I calculated the mean nearest-neighbour distance, minimum direct gap, ionisation energy and electron affinity of 13 films with (010) faces with r2SCAN in VASP, and the table below lists the results.

```
crystal          crystal structure    film  mean nearest-neighbour distance (Å)  minimum direct gap (eV)  ionisation energy (eV)  electron affinity (eV)
YScO3(010)                  P2_1/m   3.7 Å                               2.0542                     4.18                   5.491                     1.4
AlB2N3(010)                     Cc   4.0 Å                               1.4706                     3.04                   6.016                     3.0
HfGeO4(010)                   Cmmm  13.3 Å                               1.9174                     1.97                   7.680                     5.7
ZnCdHgTe3(010)                Imm2   4.5 Å                               2.6779                     1.83                   5.397                     3.6
GaIn2SbAs2(010)                 Cm   4.3 Å                               2.5165                     1.75                   5.227                     3.6
GaAlSb2(010)                Pmc2_1   7.5 Å                               2.6295                     1.08                   4.926                     4.0
Ge2BiSbTe5(010)                 Cm   6.1 Å                               2.7708                     1.05                   4.713                     3.7
Al2GaSb3(010)                 Imm2   6.5 Å                               2.6655                     0.65                   4.972                     4.7
GaIn2Sb3(010)                 Imm2   6.8 Å                               2.7479                     0.63                   4.677                     4.5
In3Sb2As(010)                 Imm2  13.5 Å                               2.7111                     0.58                   4.807                     4.2
Al2GaInSb4(010)                 Cm   6.6 Å                               2.6804                     0.54                   4.986                     4.7
Sr2PdO3(010)                  Immm   7.9 Å                               2.1688                     0.37                   3.392                     3.0
Si2SnN4(010)                P2_1/m   4.6 Å                               1.7265                     0.26                   5.878                     5.6
```

- Of all rows, HfGeO4(010) shows the highest ionisation energy, at 7.680 eV. The lowest ionisation energy belongs to Sr2PdO3(010), at 3.392 eV.
- Where the mean nearest-neighbour distance is larger, the ionisation energy is usually lower. The rule is not strict.
- I note Al2GaInSb4(010) as an exception. Against Sr2PdO3(010), it has the larger mean nearest-neighbour distance (2.6804 Å against 2.1688 Å), while its ionisation energy is higher (4.986 eV against 3.392 eV).